**Substitution energy and maximum gap near the Fermi level for indium-doped crystals**

The table lists 13 indium-doped crystals with their substitution energy and maximum gap near the Fermi level, calculated with r2SCAN in VASP.

| crystal | crystal structure | defect | substitution energy (eV) | max. gap near the Fermi level (eV) |
|---|---|---|---|---|
| Y2CdS4 | spinel | In-doped, cell of 28 atoms | 0.7 | 1.3 |
| ZnHg2Te3 | C2 | In-doped, cell of 24 atoms | 0.2 | 0.3 |
| Zn2SiGeAs4 | I-4 | In-doped, cell of 32 atoms | 0.4 | 0.9 |
| Mg5Zn2O7 | C2/m | In-doped, cell of 42 atoms | 2.7 | 3.3 |
| NiSi3P4 | I-42m | In-doped, cell of 32 atoms | 0.6 | 0.3 |
| Ge2SnTe3 | Cm | In-doped, cell of 24 atoms | −0.1 | 0.3 |
| GeSn3O8 | C2/m | In-doped, cell of 48 atoms | 2.3 | 1.8 |
| SrF2 | fluorite | In-doped, cell of 24 atoms | 6.4 | 4.1 |
| Mg2Cd3Te5 | R3m | In-doped, cell of 30 atoms | 2.1 | 1.3 |
| Cu2SiS3 | Cc | In-doped, cell of 36 atoms | 0.3 | 1.5 |
| GeSnN2 | Ima2 | In-doped, cell of 32 atoms | 0.4 | 0.6 |
| MgGeP2 | I-42d | In-doped, cell of 40 atoms | 1.8 | 1.8 |
| GeO2 | P4_12_12 | In-doped, cell of 24 atoms | 3.5 | 2.4 |

The substitution energy of In-doped SrF2, 6.4 eV, is the highest substitution energy in the table. At the other end stands In-doped Ge2SnTe3 with −0.1 eV. A larger maximum gap near the Fermi level tends to go with a higher substitution energy, though not in every case. Against the tendency, the substitution energy of In-doped Cu2SiS3 is lower than that of In-doped NiSi3P4 (0.3 eV against 0.6 eV), although In-doped Cu2SiS3 has the larger maximum gap near the Fermi level (1.5 eV against 0.3 eV).